Calculated density of states near the Fermi level, maximum shift of a host atom and outward shift of the neighbours across point defects in crystals that contain sulfur

The table below lists density of states near the Fermi level, maximum shift of a host atom and outward shift of the neighbours for 10 point defects in crystals that contain sulfur, all calculated with rev-vdW-DF2 in VASP.

```
crystal     crystal structure                                                      defect  DOS within 0.4 eV of the Fermi level (states/eV per atom)  max. shift of a host atom (Å)  mean outward shift of neighbours (Å)
Sn2TeSe2S                  Pm                                 S vacancy, cell of 23 atoms                                                       0.35                           0.25                                 0.237
VMoSe2S2                 P3m1           Mo-on-Se antisite (next to 3 V), cell of 24 atoms                                                       0.24                           0.40                                 0.115
Pt3Se4S2                 P3m1                  Pt vacancy (site 3 of 3), cell of 35 atoms                                                       0.36                           0.20                                 0.090
TiTa2MoS8                Pmm2                  Ta vacancy (site 2 of 2), cell of 23 atoms                                                       0.58                           0.08                                 0.045
NbMo3Se4S4                 Pm  Nb-on-Mo antisite (next to 3 S and 3 Se), cell of 24 atoms                                                       0.38                           0.06                                 0.034
TaMo3Se4S4               P3m1                  Se vacancy (site 2 of 4), cell of 35 atoms                                                       0.25                           0.05                                -0.011
PtSeS                    P3m1            S-on-Se antisite (site 1 of 3), cell of 36 atoms                                                       0.21                           0.08                                -0.034
VWS4                    P-6m2                   S vacancy (next to 3 W), cell of 23 atoms                                                       0.38                           0.05                                -0.036
NbWTe2S2                P-6m2                                Nb vacancy, cell of 23 atoms                                                       0.38                           0.12                                -0.037
VMoS4                   P-6m2                          V-on-Mo antisite, cell of 24 atoms                                                       0.44                           0.05                                -0.052
```

The largest outward shift of the neighbours in the table belongs to the S vacancy in Sn2TeSe2S (0.237 Å), the smallest to the V-on-Mo antisite in VMoS4 (-0.052 Å). If you compare crystals two at a time, the one with the larger maximum shift of a host atom mostly also has the larger outward shift of the neighbours.

The tendency does not hold for the Nb vacancy in NbWTe2S2 compared with the Nb-on-Mo antisite in NbMo3Se4S4. Although the maximum shift of a host atom of the Nb vacancy in NbWTe2S2 is larger, at 0.12 Å against 0.06 Å, its outward shift of the neighbours of -0.037 Å is smaller than the 0.034 Å of the Nb-on-Mo antisite in NbMo3Se4S4. The 6 crystals that contain selenium have a mean outward shift of the neighbours of 0.072 Å, and the others one of -0.020 Å.